The table lists the volume per atom and density of 9 crystals that contain tantalum, as calculated with r2SCAN in VASP 6.6.1. The mean atomic mass is not a result of the calculations, but follows directly from the formula.

| crystal | structure | volume per atom (Å³) | density (g/cm³) | mean atomic mass (u) |
|---|---|---|---|---|
| Ta2Se | P4/nmm | 19.63 | 12.43 | 147 |
| Ta2Ga | cubic Laves | 19.03 | 12.55 | 144 |
| Ta3Si | Fm-3m | 16.63 | 14.25 | 143 |
| Ta2C | R-3m | 13.92 | 14.87 | 125 |
| Ta2O5 | Pmmm | 13.09 | 8.01 | 63 |
| Ta2H | C2/m | 12.73 | 15.78 | 121 |
| HfTaN2 | R-3m | 11.04 | 14.57 | 97 |
| TaN | WC type | 10.82 | 14.96 | 97 |
| TaCN | P4/nmm | 10.54 | 10.87 | 69 |

- In most cases, the crystals with a larger volume per atom are also those with a higher mean atomic mass.
- An exception is found in Ta2O5 and TaN: although the volume per atom of Ta2O5 is larger (13.09 Å³ against 10.82 Å³), its mean atomic mass is lower than that of TaN (63 u against 97 u).
- Averaged over the 3 crystals that contain nitrogen, the volume per atom is 10.80 Å³. For the remaining crystals the mean is 15.84 Å³.